8 crystals that contain nitrogen. Columns: minimum direct gap and minimum optical phonon frequency. Values calculated with PBE, run in ABINIT 10.8.3.

```
crystal       structure  minimum direct gap (eV)  min. optical phonon at Γ (cm⁻¹)
Sc5AlN6            P31m                    0.770                            209.6
Ca3PN             Pm-3m                    0.791                             91.8
YScInN3            P3m1                    2.055                             98.0
YAl2GaN4          P-42m                    2.390                            167.3
ScAl2GaN4            Pm                    3.262                            147.3
ZrNF       half-Heusler                    3.734                            234.0
AlN            wurtzite                    4.059                            237.2
HfNF       half-Heusler                    4.127                            230.1
```

The largest minimum direct gap belongs to HfNF (4.127 eV) and the smallest to Sc5AlN6 (0.770 eV). Crystals with a larger minimum direct gap mostly have a higher minimum optical phonon frequency as well. Counterexample: minimum direct gap of YScInN3 is larger than that of Sc5AlN6 (2.055 eV, 0.770 eV), yet the minimum optical phonon frequency of YScInN3 is lower (98.0 cm⁻¹, 209.6 cm⁻¹).